Each row is one of 11 crystals that contain silver. The columns give the bulk modulus, density and Young's modulus. These are calculated values (r2SCAN, the unnamed code).

```
crystal         structure  bulk modulus (GPa)  density (g/cm³)  Young's modulus (GPa)
Li2MgAg            P4/mmm               34.91              3.4                     37
CuAgSi4P6              Cm               99.20              3.5                    135
Ga2CuAgSe4            I-4               63.58              5.6                     64
In2Ag2TeSe3          Fmm2               48.38              5.7                     38
AgBr            rock salt               45.45              6.4                     28
BaCuAgO2             C2/c               69.18              6.5                     59
Al4Co2AgRu         I4/mmm              180.35              7.0                    257
Ti3Co4Ag             R-3m              191.63              7.9                    144
CuAgSn       half-Heusler               87.72              8.4                     64
InAg3          Cu3Au type               90.71              9.9                     63
TiAgPtRu            F-43m              205.45             12.3                    106
```

Compare the bulk modulus and density columns. Mostly, where the bulk modulus is higher, the density is higher too. Not all crystals follow it. CuAgSi4P6 has a higher bulk modulus than AgBr, 99.20 GPa versus 45.45 GPa. Its density, however, is lower: 3.5 g/cm³ versus 6.4 g/cm³. There is a further exception. Al4Co2AgRu has a higher bulk modulus than CuAgSn, 180.35 GPa against 87.72 GPa. Its density, however, is lower. The values are 7.0 g/cm³ for Al4Co2AgRu and 8.4 g/cm³ for CuAgSn. The density spans from 3.4 g/cm³ for Li2MgAg to 12.3 g/cm³ for TiAgPtRu.